The table lists the mean nearest-neighbour distance and minimum direct gap of 12 crystals of three elements, calculated with revPBE in GPAW 26.7.0. Unlike the other columns, the mean atomic mass is fixed by the formula alone.

\begin{tabular}{lrrr}
\hline
crystal & mean nearest-neighbour distance (Å) & mean atomic mass (u) & minimum direct gap (eV) \\
\hline
Al2BN3 (I-4m2) & 1.7847 & 17.8 & 3.3 \\
MgAl2S4 (spinel) & 2.4508 & 29.5 & 2.7 \\
ScCuF4 (R-3m) & 2.1660 & 30.7 & 0.8 \\
LiZnP (half-Heusler) & 2.5146 & 34.4 & 1.4 \\
Al2InN3 (I-4m2) & 1.9729 & 35.1 & 1.6 \\
ZnAl2S4 (spinel) & 2.3944 & 35.4 & 2.5 \\
Al2AsP (P-4m2) & 2.4323 & 40.0 & 1.6 \\
NaNbS2 (P6\_3/mmc) & 2.6045 & 45.0 & 1.4 \\
HfTiO4 (I-4m2) & 2.0102 & 48.4 & 2.5 \\
BiHS (P4/nmm) & 2.6085 & 80.7 & 1.5 \\
GaAlSb2 (R3m) & 2.7090 & 85.1 & 0.2 \\
YNiBi (half-Heusler) & 2.8260 & 118.9 & 0.4 \\
\hline
\end{tabular}

Crystals with a larger minimum direct gap mostly have a smaller mean nearest-neighbour distance. MgAl2S4 and Al2InN3 run counter to this tendency. The minimum direct gap of MgAl2S4 (2.7 eV) exceeds that of Al2InN3 (1.6 eV), whereas the mean nearest-neighbour distance of MgAl2S4 (2.4508 Å) is larger than that of Al2InN3 (1.9729 Å).